The table holds calculated maximum atomic spin moment, density of states near the Fermi level and surface energy. It covers 7 films with (10-11) faces that contain iron. The calculations used PBEsol in VASP.

| crystal | crystal structure | film | max. spin moment of an atom (μB) | DOS within 0.2 eV of the Fermi level (states/eV per atom) | surface energy (J/m²) |
|---|---|---|---|---|---|
| FeNi2Pt2(10-11) | R-3m | 9.1 Å | 2.8 | 1.3 | 2.243 |
| Fe2Ni3(10-11) | R-3m | 6.4 Å | 2.8 | 1.2 | 2.742 |
| Fe3Ni2(10-11) | R-3m | 9.9 Å | 2.8 | 1.2 | 2.678 |
| FeNi(10-11) | R-3m | 4.3 Å | 2.8 | 1.2 | 2.562 |
| Fe2Ni(10-11) | CdI2 type | 4.0 Å | 2.7 | 1.1 | 2.373 |
| AlGaFe3(10-11) | R-3m | 12.5 Å | 2.2 | 0.8 | 2.061 |
| Fe2O3(10-11) | R-3c | 7.8 Å | 2.6 | 0.7 | 1.651 |

The surface energy is highest for Fe2Ni3(10-11), 2.742 J/m², and lowest for Fe2O3(10-11), 1.651 J/m². The maximum atomic spin moment and the surface energy tend to rise together. A larger maximum atomic spin moment usually comes with a higher surface energy. An exception: FeNi2Pt2(10-11) has a larger maximum atomic spin moment than Fe2Ni(10-11) (2.8 μB against 2.7 μB). Its surface energy is lower all the same (2.243 J/m² against 2.373 J/m²).